The table lists 15 crystals of three elements with their maximum zone-centre phonon frequency without LO shift and birefringence, all calculated with r2SCAN in the unnamed code.

| crystal | max. phonon at Γ, no LO shift (cm⁻¹) | birefringence, extraordinary less ordinary index |
|---|---|---|
| AlAgS2 (P6_3/mmc) | 493.96 | 0.248 |
| CdSiO3 (R-3) | 788.68 | 0.117 |
| ZrZnF6 (R-3) | 642.34 | 0.008 |
| HfGeO4 (P6_3mc) | 1033.46 | 0.002 |
| BaZrSe3 (cubic perovskite) | 209.92 | 0.000 |
| Y2CdS4 (spinel) | 335.34 | 0.000 |
| Cs2SiF6 (Fm-3m) | 718.96 | 0.000 |
| CaSnF6 (Fm-3m) | 629.65 | 0.000 |
| Tl2SiF6 (Fm-3m) | 714.07 | 0.000 |
| CaZrF6 (Fm-3m) | 629.16 | 0.000 |
| PaNa3F8 (I4/mmm) | 541.99 | −0.011 |
| SrTiO3 (P4mm) | 551.00 | −0.013 |
| Ba2GeO4 (I4/mmm) | 535.29 | −0.029 |
| ZrGeO4 (I4_1/a) | 794.05 | −0.058 |
| ScI3O9 (P6_3) | 849.91 | −0.160 |

The birefringence ranges from -0.160 for ScI3O9 up to 0.248 for AlAgS2. There is no clear connection here between the maximum zone-centre phonon frequency without LO shift and the birefringence. A similar maximum zone-centre phonon frequency without LO shift does not mean a similar birefringence: CdSiO3 and ZrGeO4 have maximum zone-centre phonon frequencies without LO shift of 788.68 cm⁻¹ and 794.05 cm⁻¹ but birefringences of 0.117 and -0.058.